For 7 crystals of three elements we calculated the Young's modulus, elastic constant C33, volume per atom and maximum zone-centre phonon frequency without LO shift with MACE-MPA-0 in MACE, and the results are in the table below.

| crystal | structure | Young's modulus (GPa) | C33 (GPa) | volume per atom (Å³) | max. phonon at Γ, no LO shift (cm⁻¹) |
|---|---|---|---|---|---|
| Co3Pt2Mo5 | P4/mmm | 312 | 479.48 | 13.956 | 219.0 |
| AlRhIr | P3m1 | 254 | 410.85 | 14.108 | 319.3 |
| Fe2Co3Ni3 | P4mm | 210 | 251.21 | 11.248 | 246.8 |
| FeNi3S8 | R-3 | 167 | 200.82 | 14.170 | 387.3 |
| Al7GaCu4 | R3m | 123 | 166.46 | 16.186 | 266.8 |
| MgSnP | P4/nmm | 62 | 87.24 | 22.854 | 294.5 |
| CsRbH2 | R-3m | 22 | 26.34 | 29.449 | 745.1 |

Co3Pt2Mo5 comes out with the highest elastic constant C33, at 479.48 GPa, while CsRbH2 has the lowest elastic constant C33, at 26.34 GPa. Ranking the crystals by elastic constant C33 gives exactly the ranking by Young's modulus, with no crystal out of place.